For 19 films with (010) faces that contain silicon, the table gives the work function, mean nearest-neighbour distance and surface energy. The values come from calculations with PBE, carried out in VASP 6.6.1.

```
crystal          crystal structure    film  work function (eV)  mean nearest-neighbour distance (Å)  surface energy (J/m²)
HfTiSi4(010)                  Amm2   3.6 Å               4.510                               2.4348                  1.946
WSiGe(010)                    Cmcm   4.0 Å               4.389                               2.5192                  1.516
TiSi(010)                     Cmmm  12.5 Å               3.559                               2.6334                  1.135
ScCoSi(010)                   Pnma   6.0 Å               4.034                               2.4046                  2.028
Co2Si(010)                    Pnma   3.7 Å               4.785                               2.3728                  2.122
LaSi(010)                     Pnma   8.0 Å               2.860                               2.7650                  0.863
Sr2Si(010)                    Pnma   5.2 Å               2.191                               3.0758                  0.404
HfPtSi(010)                   Pnma   5.9 Å               4.529                               2.5306                  2.229
NiPtSi2(010)                Pmn2_1  10.8 Å               4.856                               2.3489                  1.726
W3Mo2Si10(010)                Fmmm   7.9 Å               4.468                               2.5469                  2.362
CoAuSi2(010)                Pmc2_1   6.0 Å               4.417                               2.3299                  1.329
TiIrSi2(010)                Pmc2_1   9.3 Å               4.726                               2.4057                  1.538
Sc2Pt3Si2(010)                Pbam   4.4 Å               3.779                               2.5350                  1.710
NiPtSiGe(010)               P2_1/m   5.4 Å               4.685                               2.3275                  1.353
NiSi(010)                     Pnma   6.8 Å               4.773                               2.2705                  1.840
NiPdSiGe(010)               Pmn2_1  11.4 Å               4.696                               2.3839                  1.271
Pd5PtSi3(010)                 Amm2  16.8 Å               4.659                               2.4419                  1.382
TiSi2(010)                    Fddd  10.3 Å               4.613                               2.5230                  1.886
ZrHfCo4Si4(010)               C2/m   5.6 Å               4.511                               2.3346                  2.543
```

At 3.0758 Å, the mean nearest-neighbour distance of Sr2Si(010) is the largest in the table. At the other end stands NiSi(010), with 2.2705 Å. The work function and the mean nearest-neighbour distance broadly run in opposite directions. One exception is HfPtSi(010). Its work function of 4.529 eV exceeds the 4.034 eV of ScCoSi(010), but its mean nearest-neighbour distance (2.5306 Å) is larger than that of ScCoSi(010) (2.4046 Å).